The table below lists the maximum zone-centre phonon frequency without LO shift and volume per atom of 12 crystals of four elements. All values were calculated with MACE-MPA-0 using MACE 0.3.16.

| crystal | max. phonon at Γ, no LO shift (cm⁻¹) | volume per atom (Å³) |
|---|---|---|
| Y2MgSnO6 (P4/mmm) | 862.42 | 12.5 |
| Ce2ZrCoO6 (Fm-3m) | 747.68 | 13.1 |
| La3Al2RuO9 (Cmmm) | 743.25 | 11.6 |
| BaCaZr2O6 (Pmm2) | 730.95 | 15.1 |
| Ba3Nb2SnO9 (P-3m1) | 724.16 | 16.2 |
| ZnGa2SnO6 (P-6m2) | 719.16 | 12.0 |
| ZrNb2CN2 (Immm) | 536.22 | 11.5 |
| ZrTiNi4Si4 (Cmmm) | 466.02 | 13.4 |
| Zr2HfTiSi4 (Pmm2) | 351.56 | 17.2 |
| Y4BiSbS4 (P4/mmm) | 311.20 | 27.5 |
| KMg4As2P (P4/mmm) | 286.47 | 24.6 |
| CoAuPtSn (F-43m) | 136.03 | 16.8 |

Of all entries, the maximum zone-centre phonon frequency without LO shift of Y2MgSnO6 is the highest, with 862.42 cm⁻¹. The maximum zone-centre phonon frequency without LO shift of CoAuPtSn is the lowest, with 136.03 cm⁻¹. As a rule, though not without exceptions, the crystals with the higher maximum zone-centre phonon frequencies without LO shift are those with the smaller volumes per atom. The tendency does not hold for Ce2ZrCoO6 and ZrNb2CN2. Here Ce2ZrCoO6 has the higher maximum zone-centre phonon frequency without LO shift (747.68 cm⁻¹, against 536.22 cm⁻¹ for ZrNb2CN2), but its volume per atom, 13.1 Å³, is larger than the 11.5 Å³ found for ZrNb2CN2. Of the crystals listed, 6 contain oxygen. Their mean maximum zone-centre phonon frequency without LO shift is 754.60 cm⁻¹, against 347.92 cm⁻¹ for the others.